Calculated maximum atomic spin moment, maximum shift of a host atom, outward shift of the neighbours and maximum gap near the Fermi level of point defects in crystals that contain lithium

The table lists 10 point defects in crystals that contain lithium with their maximum atomic spin moment, maximum shift of a host atom, outward shift of the neighbours and maximum gap near the Fermi level. All values were calculated with PBE in VASP 6.6.1.

| crystal | crystal structure | defect | max. spin moment of an atom (μB) | max. shift of a host atom (Å) | mean outward shift of neighbours (Å) | max. gap near the Fermi level (eV) |
|---|---|---|---|---|---|---|
| LiTaO3 | R-3 | Li vacancy, cell of 39 atoms | 0.062 | 0.20 | 0.09 | 4.38 |
| NaLiNb2O6 | R3 | Li vacancy, cell of 39 atoms | 0.064 | 0.16 | 0.12 | 2.99 |
| LiF | rock salt | Li vacancy, cell of 31 atoms | 0.078 | 0.10 | 0.10 | 8.91 |
| Li2HfF6 | P-31m | Li vacancy, cell of 26 atoms | 0.080 | 0.14 | 0.12 | 7.54 |
| Na2LiF3 | P-3m1 | Na vacancy, cell of 23 atoms | 0.118 | 0.15 | 0.11 | 6.77 |
| Li2TaNbO6 | Amm2 | Li vacancy, cell of 29 atoms | 0.164 | 0.27 | 0.16 | 3.41 |
| LiIO3 | P6_3 | Li-on-I antisite, cell of 30 atoms | 0.187 | 0.87 | 0.34 | 2.39 |
| Li6BrClO2 | P4/mmm | Li vacancy (2-fold site), cell of 29 atoms | 0.248 | 0.13 | 0.12 | 4.56 |
| Li2CdGeO4 | C222_1 | Cd vacancy, cell of 31 atoms | 0.379 | 0.36 | 0.21 | 2.34 |
| LiNbMnO4 | P4_322 | Li vacancy, cell of 27 atoms | 4.256 | 0.23 | 0.13 | 0.94 |

In general, a larger outward shift of the neighbours goes with a larger maximum atomic spin moment. The Li-on-I antisite in LiIO3 and the Li vacancy in LiNbMnO4 go against this. The Li-on-I antisite in LiIO3 has a larger outward shift of the neighbours (0.34 Å against 0.13 Å), yet its maximum atomic spin moment is smaller (0.187 μB against 4.256 μB). At the top of the range in maximum atomic spin moment is the Li vacancy in LiNbMnO4, with 4.256 μB. At the bottom is the Li vacancy in LiTaO3, with 0.062 μB. The mean maximum atomic spin moment is 1.495 μB for the 3 crystals that contain niobium, and 0.165 μB for the others.